The table lists the elastic constant C12, density and Poisson's ratio of 9 crystals that contain sulfur, as calculated with SevenNet-l3i5 in SevenNet.

```
crystal      structure  C12 (GPa)  density (g/cm³)  Poisson's ratio
MnS          rock salt         15            4.305            0.181
Zr2TeS3           R-3m         24            4.353            0.301
Zn3Te2S          I-4m2         26            5.086            0.316
Sr2Cu2SeSF2       P4mm         30            5.231            0.309
Ge2SeS            R-3m         30            4.931            0.257
MgZnCd2S4         P3m1         45            3.846            0.356
HfGeS4          I4_1/a         72            5.320            0.351
BaCaW2S6        P4/mmm         81            5.529            0.385
Hf2SN2        P6_3/mmc        159            9.672            0.332
```

Where the elastic constant C12 is higher, the Poisson's ratio is usually higher too. Not all crystals follow this pattern. For Hf2SN2, the elastic constant C12 is 159 GPa and thus higher than the 45 GPa of MgZnCd2S4, while the Poisson's ratio of Hf2SN2 (0.332) is lower than that of MgZnCd2S4 (0.356). At the top of the range in Poisson's ratio stands BaCaW2S6 with 0.385. At the bottom stands MnS with 0.181.